Computed band gaps for a set of crystals of space group Pnma that contain oxygen

This entry collects band gaps for 10 crystals of space group Pnma that contain oxygen. The values come from LDA calculations carried out in CP2K. Before these calculations, the structures had been relaxed using PBEsol. No calculation is needed for the mean atomic mass, which is determined by the formula.

```
crystal  band gap (eV)  mean atomic mass (u)
Mg2SiO4          4.592                    20
ScAlO3           4.561                    24
In2O3            0.273                    56
LaScO3           4.071                    46
PbSO3            3.563                    57
AlHO2            5.911                    15
GaHO2            3.561                    26
CdTiO3           2.116                    42
Ca2SiO4          4.069                    25
YCrO3            0.937                    38
```

The band gap and the mean atomic mass tend to move in opposite directions across the table. Compare LaScO3 and GaHO2: the mean atomic mass is higher for LaScO3 (46 u as opposed to 26 u), yet the band gap of LaScO3 is larger, at 4.071 eV against 3.561 eV. Of the crystals listed, AlHO2 has the largest band gap (5.911 eV) and In2O3 the smallest (0.273 eV).